# Crystals of space group P-31m that contain oxygen: calculated band gaps

For 8 crystals of space group P-31m that contain oxygen, the band gaps given in the table were obtained from PBE calculations performed with CP2K. Structural relaxation preceded these calculations and was done with PBEsol. The mean atomic mass given in the table follows from the composition alone and does not depend on the calculations. Calculations with PBE usually underestimate band gaps relative to measurement.

```
crystal      mean atomic mass (u)  band gap (eV)
MnAs2O6                      33.4          0.347
CrIn2O6                      42.0          0.436
AlIn5Ag6O12                  60.0          0.480
AlInAg2O4                    52.7          0.949
SrBi2O6                      66.8          1.382
Al5InAg6O12                  45.4          1.383
CdAs2O6                      39.8          2.037
SrSb2O6                      47.5          3.006
```

The band gap ranges from 0.347 eV for MnAs2O6 to 3.006 eV for SrSb2O6. The band gap does not follow the mean atomic mass in any evident way across this set. Averaged over the 4 crystals that contain indium, the band gap is 0.812 eV, compared with 1.693 eV for the others.